**Calculated band gap and maximum atomic spin moment of crystals of space group R3 that contain oxygen**

For 8 crystals of space group R3 that contain oxygen, the band gap and maximum atomic spin moment were calculated in VASP at the rSCAN level and are listed in the table. Structures come from an earlier relaxation with PBE. Unlike the other columns, the mean atomic mass needs no calculation and follows from the formula.

| crystal | band gap (eV) | mean atomic mass (u) | max. spin moment of an atom (μB) |
|---|---|---|---|
| YFeBi2O6 | 1.9 | 66 | 4.1 |
| LaFeBi2O6 | 1.9 | 71 | 4.1 |
| AlFeBi2O6 | 1.7 | 60 | 4.1 |
| Ti2AlRuO6 | 0.0 | 32 | 0.5 |
| Ti2FeCoO6 | 0.0 | 31 | 3.8 |
| ScFeBi2O6 | 1.8 | 61 | 4.1 |
| Sc2AlRuO6 | 0.0 | 31 | 0.8 |
| VAl3O6 | 0.9 | 23 | 1.8 |

Crystals with a larger band gap mostly have a larger maximum atomic spin moment as well. An exception appears with VAl3O6, whose band gap of 0.9 eV exceeds that of Ti2FeCoO6 (0.0 eV). Its maximum atomic spin moment, 1.8 μB, is nevertheless smaller than that of Ti2FeCoO6, 3.8 μB. Averaged over the 4 crystals that contain bismuth, the band gap is 1.8 eV. For the rest it is 0.2 eV. Calculations of this kind do not show whether all of these crystals can be made. Some exist only on paper.